**Calculated mean nearest-neighbour distance, elastic constant C12 and Poisson's ratio of crystals that contain selenium**

The following table gives calculated mean nearest-neighbour distance, elastic constant C12 and Poisson's ratio for 9 crystals that contain selenium. The calculations used LDA as implemented in SIESTA 5.4.2.

```json
[
  {"crystal": "ZrSeS (P3m1)", "mean nearest-neighbour distance (Å)": 2.5790, "C12 (GPa)": 29, "Poisson's ratio": 0.217},
  {"crystal": "ZnGeSe (P3m1)", "mean nearest-neighbour distance (Å)": 2.6227, "C12 (GPa)": 32, "Poisson's ratio": 0.279},
  {"crystal": "ReSeS (R3m)", "mean nearest-neighbour distance (Å)": 2.4307, "C12 (GPa)": 13, "Poisson's ratio": 0.258},
  {"crystal": "HfTeSe (P3m1)", "mean nearest-neighbour distance (Å)": 2.7077, "C12 (GPa)": 21, "Poisson's ratio": 0.215},
  {"crystal": "CaPbSe2 (R-3m)", "mean nearest-neighbour distance (Å)": 2.9517, "C12 (GPa)": 30, "Poisson's ratio": 0.262},
  {"crystal": "Pb2TeSe (R-3m)", "mean nearest-neighbour distance (Å)": 3.0938, "C12 (GPa)": 26, "Poisson's ratio": 0.263},
  {"crystal": "PtSe2 (CdI2 type)", "mean nearest-neighbour distance (Å)": 2.5262, "C12 (GPa)": 72, "Poisson's ratio": 0.281},
  {"crystal": "SrPbSe2 (R-3m)", "mean nearest-neighbour distance (Å)": 3.0589, "C12 (GPa)": 27, "Poisson's ratio": 0.267},
  {"crystal": "MgPbSe2 (R-3m)", "mean nearest-neighbour distance (Å)": 2.8277, "C12 (GPa)": 38, "Poisson's ratio": 0.273}
]
```

Among the crystals listed, PtSe2 has the highest elastic constant C12, at 72 GPa, and ReSeS the lowest elastic constant C12, at 13 GPa. Where the elastic constant C12 is higher, the Poisson's ratio is usually higher too. ZrSeS has a higher elastic constant C12 than Pb2TeSe (29 GPa against 26 GPa), yet its Poisson's ratio is lower, at 0.217 against 0.263. In the series MgPbSe2 38 GPa, CaPbSe2 30 GPa, SrPbSe2 27 GPa, where one element moves down its group of the periodic table, the elastic constant C12 falls at each step.